This entry collects the maximum shift of a host atom and outward shift of the neighbours of 19 caesium vacancies. The values are results of MACE-MPA-0 calculations performed with MACE 0.3.16.

```json
[
  {"crystal": "Cs2LiIrC6N6", "crystal structure": "Fm-3m", "defect": "Cs vacancy, cell of 31 atoms", "max. shift of a host atom (Å)": 0.04, "mean outward shift of neighbours (Å)": 0.010},
  {"crystal": "CsRbGeF6", "crystal structure": "F-43m", "defect": "Cs vacancy, cell of 35 atoms", "max. shift of a host atom (Å)": 0.07, "mean outward shift of neighbours (Å)": 0.066},
  {"crystal": "CsPt2Se3", "crystal structure": "R-3m", "defect": "Cs vacancy, cell of 23 atoms", "max. shift of a host atom (Å)": 0.08, "mean outward shift of neighbours (Å)": -0.004},
  {"crystal": "CsI", "crystal structure": "rock salt", "defect": "Cs vacancy, cell of 31 atoms", "max. shift of a host atom (Å)": 0.09, "mean outward shift of neighbours (Å)": 0.091},
  {"crystal": "CsOs2O6", "crystal structure": "Fd-3m", "defect": "Cs vacancy, cell of 35 atoms", "max. shift of a host atom (Å)": 0.11, "mean outward shift of neighbours (Å)": 0.033},
  {"crystal": "Cs2SrV4O12", "crystal structure": "P4/mmm", "defect": "Cs vacancy, cell of 37 atoms", "max. shift of a host atom (Å)": 0.13, "mean outward shift of neighbours (Å)": 0.042},
  {"crystal": "CsAuBr3", "crystal structure": "I4/mmm", "defect": "Cs vacancy, cell of 29 atoms", "max. shift of a host atom (Å)": 0.15, "mean outward shift of neighbours (Å)": 0.068},
  {"crystal": "CsCl", "crystal structure": "rock salt", "defect": "Cs vacancy, cell of 31 atoms", "max. shift of a host atom (Å)": 0.15, "mean outward shift of neighbours (Å)": 0.151},
  {"crystal": "Cs3Sb2Br9", "crystal structure": "P-3m1", "defect": "Cs vacancy (site 2 of 2), cell of 27 atoms", "max. shift of a host atom (Å)": 0.19, "mean outward shift of neighbours (Å)": -0.016},
  {"crystal": "Cs2Rb2BrCl3", "crystal structure": "Pmm2", "defect": "Cs vacancy (site 2 of 2), +0.8% biaxial strain in the (100) plane, cell of 31 atoms", "max. shift of a host atom (Å)": 0.23, "mean outward shift of neighbours (Å)": -0.017},
  {"crystal": "CsNbWO6", "crystal structure": "Imma", "defect": "Cs vacancy, cell of 35 atoms", "max. shift of a host atom (Å)": 0.24, "mean outward shift of neighbours (Å)": 0.022},
  {"crystal": "Cs2HgO2", "crystal structure": "I4/mmm", "defect": "Cs vacancy, −2% biaxial strain in the (001) plane, cell of 24 atoms", "max. shift of a host atom (Å)": 0.26, "mean outward shift of neighbours (Å)": 0.237},
  {"crystal": "CsH", "crystal structure": "CsCl type", "defect": "Cs vacancy, cell of 31 atoms", "max. shift of a host atom (Å)": 0.35, "mean outward shift of neighbours (Å)": 0.110},
  {"crystal": "CsSb2S4", "crystal structure": "P-1", "defect": "Cs vacancy, cell of 27 atoms", "max. shift of a host atom (Å)": 0.41, "mean outward shift of neighbours (Å)": 0.036},
  {"crystal": "CsPbBr3", "crystal structure": "I4/mcm", "defect": "Cs vacancy, cell of 29 atoms", "max. shift of a host atom (Å)": 0.44, "mean outward shift of neighbours (Å)": 0.215},
  {"crystal": "CsRbO", "crystal structure": "half-Heusler", "defect": "Cs vacancy, −0.5% biaxial strain in the (001) plane, cell of 23 atoms", "max. shift of a host atom (Å)": 0.45, "mean outward shift of neighbours (Å)": 0.058},
  {"crystal": "Cs2Se5", "crystal structure": "P2_12_12_1", "defect": "Cs vacancy (9-fold site), cell of 27 atoms", "max. shift of a host atom (Å)": 0.47, "mean outward shift of neighbours (Å)": 0.026},
  {"crystal": "Cs4PtIrF12", "crystal structure": "P-3m1", "defect": "Cs vacancy (site 2 of 2), cell of 35 atoms", "max. shift of a host atom (Å)": 0.58, "mean outward shift of neighbours (Å)": 0.102},
  {"crystal": "CsKH2F4", "crystal structure": "I422", "defect": "Cs vacancy, −1.5% biaxial strain in the (001) plane, cell of 31 atoms", "max. shift of a host atom (Å)": 1.08, "mean outward shift of neighbours (Å)": 0.023}
]
```

The largest outward shift of the neighbours in the table belongs to the Cs vacancy in Cs2HgO2 (0.237 Å). The smallest is that of the Cs vacancy in Cs2Rb2BrCl3 (-0.017 Å). The values of the outward shift of the neighbours and those of the maximum shift of a host atom vary independently of one another, as far as this table shows.